Summary of computed mean nearest-neighbour distance and density of states near the Fermi level for crystals that contain copper

For 12 crystals that contain copper, the mean nearest-neighbour distance and density of states near the Fermi level were calculated with r2SCAN using the unnamed plane-wave code. The results are given in the table below. The mean atomic mass column was determined from the composition alone and did not depend on the calculations.

| crystal | mean atomic mass (u) | mean nearest-neighbour distance (Å) | DOS within 0.2 eV of the Fermi level (states/eV per atom) |
|---|---|---|---|
| CdCu2SiSeO3 (Cm) | 49.3 | 1.899 | 0.132 |
| Cu3SbS4 (I-42m) | 55.1 | 2.307 | 0.137 |
| CuAg2Sn (Pmm2) | 99.5 | 2.842 | 0.253 |
| InCuAg2 (P-6m2) | 98.5 | 2.757 | 0.257 |
| InCuAg2 (I4/mmm) | 98.5 | 2.852 | 0.291 |
| NiCu7 (Fm-3m) | 62.9 | 2.517 | 0.315 |
| CuBi (NiAs type) | 136.3 | 2.705 | 0.393 |
| Ni4CuSn2Sb (I4/mmm) | 82.2 | 2.496 | 0.614 |
| CuPbTe2 (P4/mmm) | 131.5 | 2.978 | 0.629 |
| NiCu3Se2S2 (Cmm2) | 58.9 | 2.256 | 0.741 |
| TiCu2Mo (P-6m2) | 67.7 | 2.659 | 0.903 |
| CuO (P4_2/mnm) | 39.8 | 1.901 | 0.989 |

The mean atomic mass tended to be higher where the mean nearest-neighbour distance was larger, with some exceptions. An exception was InCuAg2 (I4/mmm), whose mean nearest-neighbour distance of 2.852 Å exceeded the 2.705 Å of CuBi, while its mean atomic mass of 98.5 u was lower than the 136.3 u of CuBi.